### Reading a table of net spin moments per atom for crystals that contain boron

We calculated the net spin moments per atom of 9 crystals that contain boron with LAK, running the calculations in VASP 6.6.1. The table gathers the results. Before these calculations, the crystal structures had been relaxed with a different method, r2SCAN. The mean atomic mass was not calculated in the usual sense. You can get it from the formula alone.

```
crystal            net moment per atom (μB)  mean atomic mass (u)
CoNiB (Fmmm)                           0.54                  42.8
AlInFe4B4 (Cmmm)                       0.62                  40.8
FeCo3Ni4B4 (Amm2)                      0.64                  42.6
FeCoNi2B2 (Fmm2)                       0.75                  42.3
Fe3CoNi4B4 (Amm2)                      0.82                  42.0
FeNiB (Fmmm)                           0.89                  41.8
Mn4AlInB4 (Cmmm)                       1.10                  40.5
Mn5SiB2 (I4/mcm)                       1.26                  40.5
Fe2B (I4/mcm)                          1.61                  40.8
```

The largest net spin moment per atom belongs to Fe2B (1.61 μB), the smallest to CoNiB (0.54 μB). Sort the rows by net spin moment per atom and the mean atomic mass mostly drops as you go, so a larger net spin moment per atom usually means a lower mean atomic mass.

Fe3CoNi4B4 and AlInFe4B4 run against this tendency. Fe3CoNi4B4 has the larger net spin moment per atom of the two (0.82 μB and 0.62 μB), while its mean atomic mass is higher (42.0 u and 40.8 u). A second case worth looking at involves Fe2B and Mn4AlInB4. Here Fe2B has the larger net spin moment per atom, with 1.61 μB against 1.10 μB for Mn4AlInB4. Its mean atomic mass, however, is higher, at 40.8 u compared with 40.5 u for Mn4AlInB4. The 5 crystals that contain nickel have a mean net spin moment per atom of 0.73 μB. For the others the mean is 1.15 μB.

It is worth remembering that not all of these crystals may be possible to make. Calculations like these cannot tell us that, and some exist only on paper.